Elastic constant C12 and elastic constant C44 of crystals that contain titanium

For 14 crystals that contain titanium I ran CHGNet 0.3.0 calculations in the chgnet package to get the elastic constant C12 and elastic constant C44. The values are in the table. The mean atomic mass is fixed by the formula, so it is not part of the calculated results.

| crystal | mean atomic mass (u) | C12 (GPa) | C44 (GPa) |
|---|---|---|---|
| TiVO4 (R-3m) | 27 | 179 | 107.9 |
| Hf2TiNbO8 (P-42m) | 52 | 178 | 35.6 |
| TiO2 (P4_2/mnm) | 27 | 161 | 92.0 |
| SrTiFe2O6 (P4/mmm) | 34 | 147 | 61.2 |
| La2TiFeO6 (P4/mmm) | 48 | 144 | 49.4 |
| TiNiO3 (R-3) | 31 | 132 | 55.7 |
| Ti2FeRuO6 (R3) | 35 | 131 | 14.2 |
| Ti2FeNiO6 (R3) | 31 | 130 | 38.2 |
| MgTi2NiO6 (R3) | 27 | 124 | 52.8 |
| ZrTiCoNiO6 (R3) | 35 | 112 | 35.3 |
| Ti2MnSnO6 (R3) | 37 | 108 | 31.0 |
| TiO2 (Fd-3m) | 27 | 86 | 68.3 |
| TiAl2BiO6 (R3) | 41 | 86 | 44.8 |
| Ca3TiCoO6 (R-3c) | 29 | 78 | 43.3 |

I see a tendency for the elastic constant C44 to be lower where the mean atomic mass is higher. La2TiFeO6 and Ti2FeRuO6 do not fit the trend: mean atomic mass 48 u against 35 u, yet elastic constant C44 49.4 GPa against 14.2 GPa, so the elastic constant C44 of La2TiFeO6 is higher. The elastic constant C44 runs from 14.2 GPa for Ti2FeRuO6 up to 107.9 GPa for TiVO4.